**Calculated effective hole mass and band gap of crystals that contain oxygen**

For 12 crystals that contain oxygen, we calculated effective hole mass and band gap with PBEsol, using Quantum ESPRESSO 7.5. The results are given in the following table. Note on the table: the mean atomic mass follows from the formula and is not an output of the calculations.

```
crystal	hole mass (mₑ)	mean atomic mass (u)	band gap (eV)
ZrSiO4 (I4_1/amd)	2.373	31	4.70
Li4ZrTiSi2O10 (P4mm)	1.521	21	3.29
Li8GeSnO8 (Amm2)	1.498	21	3.24
Na2TeO3 (P321)	3.748	37	2.96
Li4SO (P-43m)	1.655	13	2.64
Cd2SeSO8 (Amm2)	1.536	39	2.23
TiSi2SnO8 (Immm)	1.618	29	1.89
Zr2SiGeO8 (Pmmm)	2.393	34	1.40
Ca4P2O (I4/mmm)	0.512	34	1.15
WSb2O6 (Aea2)	1.877	58	1.10
CsPbHCO3 (P-6m2)	0.164	57	1.08
Rb3BrO (Pm-3m)	0.883	70	0.40
```

At the upper end of the band gap column stands ZrSiO4 with 4.70 eV. At the lower end stands Rb3BrO with 0.40 eV. The mean atomic mass and the band gap tend to move in opposite directions: a higher mean atomic mass usually comes with a smaller band gap. Against this trend, ZrSiO4 has a higher mean atomic mass than Li4SO (31 u versus 13 u), and still the band gap of ZrSiO4 is larger: 4.70 eV against 2.64 eV. The 3 crystals that contain zirconium have a mean band gap of 3.13 eV, the others one of 1.85 eV.